For 12 films with (11-20) faces we collect here the surface energy and electron affinity, obtained from calculations with LDA in Quantum ESPRESSO.

```
crystal           crystal structure   film  surface energy (J/m²)  electron affinity (eV)
GaAgO2(11-20)                  P3m1  4.6 Å                    0.5                     5.3
AlGaO3(11-20)                   R3c  4.9 Å                    2.0                     5.0
ZnSiN2(11-20)                   R3m  4.5 Å                    1.8                     4.8
Si2GeC(11-20)                  P3m1  8.6 Å                    0.4                     4.7
ZnSiAsP(11-20)                  R3m  3.8 Å                    0.7                     4.5
MgZn2O3(11-20)                 P3m1  4.8 Å                    1.4                     4.0
AlGaInAs3(11-20)               P3m1  4.1 Å                    0.6                     3.9
MgCdTe2(11-20)                 P3m1  9.1 Å                    0.4                     3.8
SrAgAs(11-20)              P6_3/mmc  4.4 Å                    1.0                     3.5
ScAlCu2O4(11-20)              P-3m1  6.0 Å                    1.2                     2.8
LaYO3(11-20)                  P-3m1  3.8 Å                    1.2                     1.8
RbScO2(11-20)                  R-3m  8.0 Å                    1.1                     1.4
```

Knowing the electron affinity of a crystal here tells us little about its surface energy, since the two do not appear to be related in any clear way.